Listed here are 6 crystals that contain molybdenum together with their shear modulus and Grüneisen parameter, each value having been calculated at the PET-OMAD-S level in UPET.

```json
[
  {"crystal": "MoB", "structure": "I4_1/amd", "shear modulus (GPa)": 175.31, "Grüneisen parameter at 300 K": 1.9},
  {"crystal": "WMoSi4", "structure": "P4/mmm", "shear modulus (GPa)": 163.64, "Grüneisen parameter at 300 K": 1.7},
  {"crystal": "TiMo2", "structure": "I4/mmm", "shear modulus (GPa)": 65.14, "Grüneisen parameter at 300 K": 1.4},
  {"crystal": "VMo", "structure": "Cmmm", "shear modulus (GPa)": 61.57, "Grüneisen parameter at 300 K": 1.5},
  {"crystal": "TaNbMo2", "structure": "Cmmm", "shear modulus (GPa)": 60.05, "Grüneisen parameter at 300 K": 1.6},
  {"crystal": "Al2Mo", "structure": "P4/mmm", "shear modulus (GPa)": 53.83, "Grüneisen parameter at 300 K": 0.7}
]
```

The extremes of the Grüneisen parameter in this set are MoB, at 1.9, and Al2Mo, at 0.7, the former being the largest and the latter the smallest. As a rule, those crystals whose Grüneisen parameter is larger also have a shear modulus that is higher. Not every pair follows the trend. TaNbMo2, whose Grüneisen parameter is larger than that of TiMo2 (1.6 versus 1.4), has a shear modulus of 60.05 GPa, which is lower than the 65.14 GPa found for TiMo2.